Calculated net spin moment per atom and band gap for crystals of three elements

Below are the net spin moment per atom and band gap of 12 crystals of three elements. The calculations used HSE06 as implemented in VASP 6.6.1. The geometries used here come from earlier relaxations with r2SCAN.

<table>
<tr><th>crystal</th><th>structure</th><th>net moment per atom (μB)</th><th>band gap (eV)</th></tr>
<tr><td>LaFeO3</td><td>R3m</td><td>0.000</td><td>3.6</td></tr>
<tr><td>Mg3NiO4</td><td>Pm-3m</td><td>0.000</td><td>5.0</td></tr>
<tr><td>Ti3VO8</td><td>C222</td><td>0.083</td><td>2.4</td></tr>
<tr><td>Na2CoF6</td><td>Fm-3m</td><td>0.111</td><td>2.1</td></tr>
<tr><td>Ta2CuO6</td><td>P4_2/mnm</td><td>0.111</td><td>2.9</td></tr>
<tr><td>LiV2O5</td><td>Pmmn</td><td>0.125</td><td>1.0</td></tr>
<tr><td>BaMo2O6</td><td>P-31m</td><td>0.222</td><td>0.0</td></tr>
<tr><td>HfVF6</td><td>Fm-3m</td><td>0.375</td><td>3.8</td></tr>
<tr><td>Fe3SO6</td><td>R3</td><td>0.400</td><td>0.0</td></tr>
<tr><td>Mg2FeBr6</td><td>Fm-3m</td><td>0.548</td><td>0.0</td></tr>
<tr><td>LaMnO3</td><td>Pnma</td><td>0.800</td><td>0.0</td></tr>
<tr><td>NbCo2Pt</td><td>Heusler</td><td>0.941</td><td>0.0</td></tr>
</table>

Compared pair by pair, the crystal whose net spin moment per atom is larger usually has the smaller band gap. The tendency does not hold for HfVF6 and Na2CoF6. Although HfVF6 has a larger net spin moment per atom (0.375 μB against 0.111 μB), its band gap of 3.8 eV is larger than the 2.1 eV of Na2CoF6.